For 12 crystals that contain chlorine, minimum direct gaps were calculated with LDA in Elk 10.4.9 and are tabulated below. The underlying crystal structures were obtained by relaxation with rev-vdW-DF2. Mean atomic masses derive from the chemical formulas, not from the calculations.

| crystal | minimum direct gap (eV) | mean atomic mass (u) |
|---|---|---|
| TlCl (Cmcm) | 2.137 | 119.91 |
| MgCl2 (R-3m) | 5.117 | 31.74 |
| CdSnCl4 (C2/m) | 3.043 | 62.15 |
| HgCl2 (R-3m) | 1.893 | 90.50 |
| ScInAsCl (R3m) | 1.480 | 67.54 |
| ZnCl2 (CdI2 type) | 3.968 | 45.43 |
| MgCl2 (CdI2 type) | 5.100 | 31.74 |
| InCl (Cmcm) | 1.339 | 75.13 |
| CdCl2 (R-3m) | 3.277 | 61.10 |
| ZnCl2 (R-3m) | 3.970 | 45.43 |
| InAgBrCl (Amm2) | 1.666 | 84.51 |
| AgCl (Cmcm) | 1.675 | 71.66 |

Crystals with a higher mean atomic mass mostly have a smaller minimum direct gap. The trend does not hold for TlCl and ScInAsCl: with a higher mean atomic mass (119.91 u against 67.54 u), TlCl has a larger minimum direct gap (2.137 eV against 1.480 eV).

The 3 crystals that contain indium have a mean minimum direct gap of 1.495 eV, against 3.353 eV for the rest. Along ZnCl2 (R-3m) 3.970 eV, CdCl2 3.277 eV, HgCl2 1.893 eV, each step down the group reduces the minimum direct gap.